# Films with (100) faces: net spin moment per atom and work function

For 15 films with (100) faces, the table gives the net spin moment per atom and work function. These are calculated values, obtained with r2SCAN in the unnamed plane-wave code. The geometries used here come from an earlier relaxation with PBEsol, not with the method that produced the tabulated values.

```
crystal         crystal structure                    film  net moment per atom (μB)  work function (eV)
V5S2O8(100)                     –  11 Å, S at the surface                     0.339                 6.1
VO2(100)                        –  11 Å, O at the surface                     0.333                 6.0
TiVO4(100)                P-42_1m                   6.8 Å                     0.167                 5.5
CoRh(100)                       –  8 Å, Co at the surface                     1.486                 5.0
FeNi(100)                      C2                   6.0 Å                     1.820                 5.0
Fe2Ni(100)                   C2/m                  18.4 Å                     2.059                 4.9
FeNi3(100)                 I4/mmm                   7.0 Å                     1.293                 4.7
VWO4(100)                    Cmmm                   6.6 Å                     0.231                 4.7
Mn2PtRuP2(100)             Pmn2_1                   5.4 Å                     1.247                 4.6
Co3B(100)                    Pnma                   7.6 Å                     1.088                 4.5
CoNiCu(100)                  I4mm                   3.7 Å                     0.877                 4.3
ThCo2Si2(100)              I4/mmm                   8.0 Å                     0.000                 4.1
Mn2Fe2Co(100)                C2/m                   5.7 Å                     2.968                 4.0
YMnAl(100)                 P4/nmm                  10.5 Å                     1.040                 3.6
NaMnP(100)                 P4/nmm                   5.6 Å                     0.915                 2.9
```

The largest net spin moment per atom in the table belongs to Mn2Fe2Co(100), at 2.968 μB. At the other end, ThCo2Si2(100) has the smallest net spin moment per atom, at 0.000 μB. Within this table, the net spin moment per atom and the work function look unrelated. A mean net spin moment per atom of 2.035 μB is found for the 4 crystals that contain iron, against 0.702 μB for the remaining ones.